## Notes on maximum zone-centre phonon frequency without LO shift, formation energy, minimum optical phonon frequency and density of crystals that contain ruthenium

For 10 crystals that contain ruthenium I calculated the maximum zone-centre phonon frequency without LO shift, formation energy, minimum optical phonon frequency and density with PET-OMAD-S, using UPET. The results are in the table.

```
crystal              max. phonon at Γ, no LO shift (cm⁻¹)  formation energy (eV/atom)  min. optical phonon at Γ (cm⁻¹)  density (g/cm³)
HfInIrRu (F-43m)                                      197                       −0.58                           149.33            14.88
AgRu3 (P4/mmm)                                        210                        0.37                           110.24            12.06
AgIrRu2 (Pmmm)                                        222                        0.37                           117.61            14.59
PtRu5 (P-6m2)                                         264                        0.02                            73.12            14.27
AlAgRuW (F-43m)                                       269                        0.19                           102.70            11.68
TiRu2Mo (P4/mmm)                                      301                       −0.27                           137.85            10.11
Al6Cu2Ru (I4/mmm)                                     318                       −0.20                           100.38             4.50
TiAlRuW (F-43m)                                       331                       −0.06                            87.99            10.11
TiNbAl2Ru4 (P4/mmm)                                   367                       −0.72                           154.49             8.89
Ru3Si2 (P-3m1)                                        386                       −0.36                           116.45             8.71
```

The density ranges from 4.50 g/cm³ for Al6Cu2Ru to 14.88 g/cm³ for HfInIrRu. On the whole, the maximum zone-centre phonon frequency without LO shift is lower where the density is higher. One pair that does not fit is TiNbAl2Ru4 (density 8.89 g/cm³, maximum zone-centre phonon frequency without LO shift 367 cm⁻¹) and Al6Cu2Ru (density 4.50 g/cm³, maximum zone-centre phonon frequency without LO shift 318 cm⁻¹). The density of TiNbAl2Ru4 is higher, and still its maximum zone-centre phonon frequency without LO shift is higher. The 4 crystals that contain aluminium have a mean density of 8.79 g/cm³, the others one of 12.44 g/cm³.